**Calculated density, shear modulus and elastic constant C44 of crystals of space group I4/mmm**

This entry collects calculated values of the density, shear modulus and elastic constant C44 for 8 crystals of space group I4/mmm. All calculations were carried out in MACE at the MACE-MPA-0 level.

| crystal | density (g/cm³) | shear modulus (GPa) | C44 (GPa) |
|---|---|---|---|
| InAuSn | 9.863 | 6 | 1.4 |
| Na2PtH4 | 4.322 | 18 | 14.4 |
| Ge3Te2S | 5.635 | 30 | 16.3 |
| HfNb4N5 | 9.197 | 102 | 60.5 |
| CoCu2 | 8.859 | 59 | 94.0 |
| Al2CoNi2 | 6.599 | 76 | 117.5 |
| VCo3 | 8.541 | 106 | 135.3 |
| Co8Pt | 10.651 | 111 | 144.7 |

A tendency can be seen for the shear modulus to be higher in those crystals whose elastic constant C44 is higher. The tendency does not hold for CoCu2 and HfNb4N5. With an elastic constant C44 of 94.0 GPa, CoCu2 exceeds HfNb4N5 (60.5 GPa) in this respect, but its shear modulus of 59 GPa is lower than that of HfNb4N5, which is 102 GPa. The highest elastic constant C44 in the table belongs to Co8Pt (144.7 GPa), the lowest to InAuSn (1.4 GPa).